## Calculated formation energy, maximum atomic spin moment and volume per atom of crystals of space group P-4m2

The formation energy, maximum atomic spin moment and volume per atom of 15 crystals of space group P-4m2 were computed at the PBE+U level with VASP. The table below gives the results. The mean atomic mass column followed directly from each formula and was not calculated.

| crystal | formation energy (eV/atom) | max. spin moment of an atom (μB) | mean atomic mass (u) | volume per atom (Å³) |
|---|---|---|---|---|
| RbK3V2F12 | −3.17 | 1.0 | 29.59 | 17.30 |
| CsK3V2F12 | −3.17 | 1.0 | 32.23 | 18.13 |
| Cs3RbV2F12 | −3.19 | 1.0 | 45.23 | 20.99 |
| CsNa3V2F12 | −3.04 | 1.0 | 29.54 | 16.03 |
| CsRb3V2F12 | −3.18 | 1.0 | 39.95 | 19.55 |
| Rb3KCr2F12 | −2.98 | 2.0 | 34.86 | 18.02 |
| RbK3Mn2F12 | −2.91 | 3.0 | 30.03 | 16.82 |
| Cr8Fe3CoO16 | −2.16 | 3.7 | 32.09 | 11.05 |
| SrMn4O6 | −1.97 | 4.0 | 36.67 | 12.20 |
| ZnCr3Fe8O16 | −1.73 | 4.3 | 33.00 | 11.29 |
| Mn9Co3O16 | −1.88 | 4.5 | 33.12 | 11.26 |
| Mn3CdRh8O16 | −1.37 | 4.6 | 48.45 | 12.04 |
| MnCoF4 | −2.60 | 4.7 | 31.64 | 11.59 |
| Eu4Au7Sn9 | −0.52 | 6.8 | 152.75 | 26.32 |
| Sr2Gd2Mg9Au7 | −0.50 | 7.0 | 104.36 | 23.73 |

A larger maximum atomic spin moment tended to go with a higher formation energy. An exception appeared between MnCoF4 and ZnCr3Fe8O16. The maximum atomic spin moment was 4.7 μB for MnCoF4 and 4.3 μB for ZnCr3Fe8O16, but the formation energy was −2.60 eV/atom and −1.73 eV/atom, so the formation energy of MnCoF4 was lower.

Down one group of the periodic table, the formation energy fell steadily: CsNa3V2F12 −3.04 eV/atom, CsK3V2F12 −3.17 eV/atom, CsRb3V2F12 −3.18 eV/atom. Across the table, the formation energy ranged from −3.19 eV/atom for Cs3RbV2F12 to −0.50 eV/atom for Sr2Gd2Mg9Au7. Averaged over the 8 crystals that contain fluorine, the formation energy was −3.03 eV/atom, against −1.45 eV/atom for the rest.